## Computed band gap, formation energy and lattice parameter a, crystals of space group P-3m1 that contain tellurium

For 11 crystals of space group P-3m1 that contain tellurium, the table gives the band gap, formation energy and lattice parameter a as calculated with WC in SIESTA.

| crystal | band gap (eV) | formation energy (eV/atom) | a (Å) |
|---|---|---|---|
| Sr2CaTe3 | 1.74 | −1.803 | 4.5964 |
| RbLiCu2Te2 | 0.89 | −0.536 | 4.4007 |
| KLiCu2Te2 | 1.02 | −0.532 | 4.3857 |
| NaLiCu2Te2 | 0.99 | −0.466 | 4.3404 |
| Pb3Te2S | 0.56 | −0.466 | 4.4488 |
| Sn3Te2S | 0.00 | −0.384 | 4.3567 |
| Cd3Te2S | 0.00 | −0.335 | 4.1010 |
| HgPb2Te3 | 0.00 | −0.290 | 4.4795 |
| Zn3Te2S | 0.00 | −0.248 | 3.8454 |
| Ge3Te2S | 0.21 | −0.169 | 4.0941 |
| LiCu2AgTe2 | 0.00 | −0.138 | 4.3126 |

In most cases, a larger band gap goes together with a lower formation energy. Compare Ge3Te2S with Sn3Te2S: Ge3Te2S has the larger band gap, 0.21 eV against 0.00 eV, while its formation energy of −0.169 eV/atom is higher than the −0.384 eV/atom of Sn3Te2S. Averaging the band gap gives 0.15 eV over the 5 crystals that contain sulfur and 0.77 eV over the others.

The calculations do not establish that each crystal can be made, and a few of them exist only on paper.